Here we give the transverse speed of sound, bulk modulus, longitudinal speed of sound and volume per atom of 10 crystals that contain indium. The values come from MACE-MPA-0 calculations in MACE.

```
crystal        structure  transverse speed of sound (km/s)  bulk modulus (GPa)  longitudinal speed of sound (km/s)  volume per atom (Å³)
LiInSn      half-Heusler                               1.3                  31                                2.88                  25.8
InAg5              P-62m                               1.5                  70                                3.21                  18.7
AlIn3Sb3N            R3m                               1.7                  51                                3.62                  28.0
In4CdAs4Se           R3m                               1.9                  50                                3.76                  29.9
AlInPt6           P4/mmm                               1.9                 204                                4.12                  15.9
In2PCl            Pmn2_1                               2.0                  40                                3.70                  25.7
InCu2BiO4           P2/m                               2.0                  96                                4.41                  15.7
ZnIn4CdO8          F-43m                               2.7                 130                                5.48                  13.9
Y2GaInO6           P-6m2                               3.4                 156                                6.57                  13.7
YScInN3             Imm2                               4.1                 172                                7.13                  13.1
```

As a rule, the longitudinal speed of sound is lower where the volume per atom is larger. The rule does not always hold. Among the departures from this tendency is In4CdAs4Se. Its volume per atom of 29.9 Å³ exceeds the 18.7 Å³ of InAg5, whereas its longitudinal speed of sound (3.76 km/s) is higher than the 3.21 km/s found for InAg5. The volume per atom is largest for In4CdAs4Se (29.9 Å³) and smallest for YScInN3 (13.1 Å³). These calculations do not show whether all of these crystals can be made. Some of them exist only on paper.